The table lists the minimum optical phonon frequency and maximum zone-centre phonon frequency without LO shift of 9 crystals that contain cadmium, calculated with Stillinger-Weber in LAMMPS. The mean atomic mass is given by the composition alone and requires no calculation of the crystal.

| crystal | structure | min. optical phonon at Γ (cm⁻¹) | max. phonon at Γ, no LO shift (cm⁻¹) | mean atomic mass (u) |
|---|---|---|---|---|
| Cd4HgTe3Se2 | R3m | 29 | 238.86 | 119.10 |
| HgCdTe2 | P-4m2 | 64 | 193.58 | 142.05 |
| Zn2CdHg2Te5 | Cm | 43 | 264.99 | 128.23 |
| Zn3CdSeS3 | R3m | 125 | 449.18 | 60.46 |
| Cd3Hg4Se3S4 | R3m | 25 | 362.92 | 107.48 |
| CdHg2Te2Se | P3m1 | 37 | 203.65 | 141.29 |
| CdHg3Se4 | P-43m | 66 | 232.64 | 128.76 |
| ZnCd3HgSe5 | Cm | 53 | 306.92 | 99.81 |
| Cd4HgTe3Se2 | Imm2 | 39 | 247.95 | 119.10 |

The minimum optical phonon frequency is highest for Zn3CdSeS3, with 125 cm⁻¹, and lowest for Cd3Hg4Se3S4, with 25 cm⁻¹. The table shows no clear relation between the minimum optical phonon frequency and the mean atomic mass. The mean minimum optical phonon frequency is 74 cm⁻¹ for the 3 crystals that contain zinc and 43 cm⁻¹ for all other crystals in the table. Such calculations leave open whether each of these crystals can be synthesized. Some of them have been described only theoretically.